Table of band gap and electron affinity for single layers

For this part of the report, 7 single layers were calculated with MS2 in GPAW 26.7.0, and their band gap and electron affinity are given in the table.

| crystal | band gap (eV) | electron affinity (eV) |
|---|---|---|
| BN | 4.9 | 0.97 |
| WMoTe4 | 1.2 | 3.72 |
| SnI2 | 2.2 | 3.77 |
| WMoSe4 | 1.5 | 3.82 |
| GaInS2 | 2.4 | 4.18 |
| WMoS4 | 1.8 | 4.23 |
| InS | 2.3 | 4.29 |

Across the table, the band gap did not follow the electron affinity in any clear way. InS had the largest electron affinity of all the crystals, 4.29 eV, whereas the electron affinity of BN was the smallest, 0.97 eV.